For 9 crystals that contain sulfur, the elastic constant C13 and volume per atom were calculated with PBEsol using VASP, and the results are given in the following table.

| crystal | structure | C13 (GPa) | volume per atom (Å³) |
|---|---|---|---|
| Nb2SiS | P6_3/mmc | 169 | 15.799 |
| Cd6SeS5 | P-3m1 | 61 | 20.209 |
| Y2S3 | P-3m1 | 60 | 22.552 |
| GaAgHg2S4 | I-42m | 58 | 23.154 |
| MgZn2SeS2 | I-4m2 | 56 | 21.362 |
| TlNi2S2 | I4/mmm | 43 | 17.327 |
| InTlS2 | R-3m | 38 | 23.433 |
| LaAlS3 | I-4m2 | 35 | 25.389 |
| HgSnS2 | P3m1 | 4 | 26.419 |

No crystal in the table exceeded HgSnS2 in volume per atom (26.419 Å³), and none fell below Nb2SiS (15.799 Å³). The volume per atom and the elastic constant C13 generally moved in opposite directions: a larger volume per atom mostly went with a lower elastic constant C13. This tendency did not hold for Y2S3 and TlNi2S2. Although Y2S3 had the larger volume per atom (22.552 Å³ against 17.327 Å³), its elastic constant C13 of 60 GPa was higher than the 43 GPa of TlNi2S2.